What follows are the calculated maximum atomic spin moments of 13 crystals that contain bismuth. The method was PBEsol, and the program was Quantum ESPRESSO. The calculations did not produce the mean atomic mass. It follows from the formula of each crystal.

| crystal | structure | max. spin moment of an atom (μB) | mean atomic mass (u) |
|---|---|---|---|
| TiAl2BiO6 | R3 | 0.655 | 41 |
| AlFe2BiO6 | R3 | 3.478 | 44 |
| LiNbFeBiO6 | Pm | 3.542 | 46 |
| TiFe2BiO6 | R3 | 3.352 | 46 |
| TiAlBi2O6 | I4mm | 0.239 | 59 |
| CaRuPbBiO6 | F-43m | 1.474 | 65 |
| FeRuBi2O6 | C2/m | 3.011 | 67 |
| NiSnBi2O6 | R3 | 1.530 | 69 |
| Na2Mn2BiAs | P4mm | 3.461 | 73 |
| SrFe2Bi2 | I4/mmm | 2.604 | 123 |
| CaMnBi2 | I4/mmm | 3.713 | 128 |
| NiReBi | half-Heusler | 1.621 | 151 |
| FeOsBi2I2 | P2/m | 0.845 | 153 |

CaMnBi2 has the largest maximum atomic spin moment in the table. The smallest belongs to TiAlBi2O6. Knowing the maximum atomic spin moment of a crystal here says little about its mean atomic mass. Split the table in two. The 3 crystals that contain titanium average 1.415 μB in maximum atomic spin moment, and the remaining ones average 2.528 μB.

These results say nothing about whether each crystal can be made. Some of them are purely theoretical.